The table below lists the band gaps of 9 crystals of space group Pm, calculated with rVV10 in VASP 6.6.1. Unlike the other columns, the mean atomic mass is obtained from the formula rather than from the calculations.

```
crystal      band gap (eV)  mean atomic mass (u)
Mo4Te5Se3              0.0                104.89
Cd3SnTe2Se2            0.0                108.64
ZrWMo2Te8              0.0                123.98
HgSnS2                 0.0                 95.86
Sn4TeSeSO              0.2                 91.18
Ge4TeSeSO              0.4                 68.14
ZrTiS6                 0.6                 41.43
Sn4Se3S                0.7                 92.98
Pb4TeSeSO              0.9                135.43
```

The values in the table reveal no clear connection between band gap and mean atomic mass.